### Crystals of three elements: minimum direct gaps

The minimum direct gaps given here for 17 crystals of three elements are computed values. They come from HSE06 calculations carried out with VASP. The crystal structures were relaxed beforehand with r2SCAN. The column for mean atomic mass needs no calculation. The formula of each crystal determines it.

```
crystal	mean atomic mass (u)	minimum direct gap (eV)
KMgF3 (cubic perovskite)	24.1	9.96
ScAlO3 (R3c)	24.0	6.82
Sc3GaO6 (R3)	30.1	6.28
TaAlO4 (P-4m2)	45.3	4.53
NbInO4 (I-4m2)	45.3	3.80
Ba3NiO4 (I4/mmm)	66.8	3.68
Cu2SiS3 (Cmc2_1)	41.9	2.67
TiZnBr6 (R-3)	74.1	2.29
Mg3AsP (Cmme)	35.8	1.32
HfTiSe4 (P2_1/m)	90.4	1.15
ZnHg3S4 (P-43m)	99.4	1.03
CsCdI3 (cubic perovskite)	125.2	0.97
Si2BP (I-42d)	24.5	0.97
Si2GeSn (P-4m2)	61.9	0.87
CdHg4S5 (Imm2)	107.5	0.70
TaIrO4 (Pmn2_1)	72.9	0.67
Ga4In3Sb7 (R3m)	105.4	0.23
```

Of all crystals listed, KMgF3 has the largest minimum direct gap (9.96 eV). Ga4In3Sb7 has the smallest minimum direct gap (0.23 eV). Crystals with a larger minimum direct gap tend to have a lower mean atomic mass. The trend is not strict. An example against the trend is Ba3NiO4. Its minimum direct gap of 3.68 eV exceeds the 0.97 eV of Si2BP. Its mean atomic mass of 66.8 u is nonetheless higher than that of Si2BP, which is 24.5 u. The tendency also fails for HfTiSe4 compared with Si2GeSn. The minimum direct gap is 1.15 eV for HfTiSe4 and 0.87 eV for Si2GeSn, so HfTiSe4 has the larger minimum direct gap. The mean atomic mass is 90.4 u for HfTiSe4 and 61.9 u for Si2GeSn, so that of HfTiSe4 is higher.